Computed outward shift of the neighbours and defect formation energy in niobium vacancies

Below are 13 niobium vacancies. Their outward shift of the neighbours and defect formation energy come from MACE-MPA-0 calculations run in MACE.

```
crystal	crystal structure	defect	mean outward shift of neighbours (Å)	defect formation energy (eV)
Ba2NbGaO6	P4/mmm	Nb vacancy, cell of 39 atoms	0.24	13.53
Nb4Co4Sn3Pb	P-43m	Nb vacancy (site 1 of 2), cell of 23 atoms	0.15	2.98
NbO2	I4_1/a	Nb vacancy, cell of 23 atoms	0.14	-5.52
HfNb3C4	R-3m	Nb vacancy (site 1 of 2), cell of 31 atoms	0.06	5.63
TaNb2N3	P-6m2	Nb vacancy, cell of 23 atoms	0.06	2.51
NbN	NiAs type	Nb vacancy, cell of 35 atoms	0.06	-0.85
TaNb2CN2	Immm	Nb vacancy, cell of 29 atoms	0.06	0.91
TiNbC2	P4/mmm	Nb vacancy, cell of 31 atoms	0.04	6.13
Nb3Ga	Pm-3n	Nb vacancy, cell of 31 atoms	0.00	2.06
Nb5Se4	I4/m	Nb vacancy (12-fold site), cell of 26 atoms	-0.01	0.82
NbMoGe4	Pmc2_1	Nb vacancy, cell of 23 atoms	-0.05	2.54
NbAlCo2	P4/mmm	Nb vacancy, cell of 31 atoms	-0.08	2.36
TaNbO5	Pmm2	Nb vacancy, cell of 27 atoms	-0.11	12.01
```

There is no clear connection here between the defect formation energy and the outward shift of the neighbours. Of the crystals in the table, the Nb vacancy in Ba2NbGaO6 has the highest defect formation energy, 13.53 eV, and the Nb vacancy in NbO2 the lowest, -5.52 eV.

Defect energies are given for neutral defects, with atoms exchanged with the pure elements.